### Computed effective hole mass and minimum direct gap for crystals that contain yttrium

Calculations with r2SCAN, performed in VASP, provide the effective hole mass and minimum direct gap of the 7 crystals that contain yttrium shown below. Structural relaxation preceded the calculations and was carried out with LDA.

| crystal | hole mass (mₑ) | minimum direct gap (eV) |
|---|---|---|
| YTaO4 (I-4m2) | 2.829 | 3.60 |
| YScTa2O8 (C2) | 2.069 | 4.41 |
| YTaO4 (P-4m2) | 1.338 | 3.34 |
| YSc3InN5 (Cm) | 0.692 | 1.66 |
| YScAl2N4 (P2/m) | 0.482 | 1.08 |
| YScAlN3 (Imm2) | 0.434 | 1.48 |
| YGaBiN3 (P3m1) | 0.333 | 0.77 |

The largest effective hole mass belongs to YTaO4 (I-4m2) (2.829 mₑ), the smallest to YGaBiN3 (0.333 mₑ). As a rule, though with some exceptions, the effective hole mass is larger for crystals whose minimum direct gap is larger.

Compared with YTaO4 (I-4m2), YScTa2O8 has a larger minimum direct gap (4.41 eV versus 3.60 eV) but a smaller effective hole mass (2.069 mₑ versus 2.829 mₑ), contrary to the general pattern. Averaged over the 3 crystals that contain oxygen, the effective hole mass is 2.079 mₑ. The remaining crystals give a mean of 0.485 mₑ.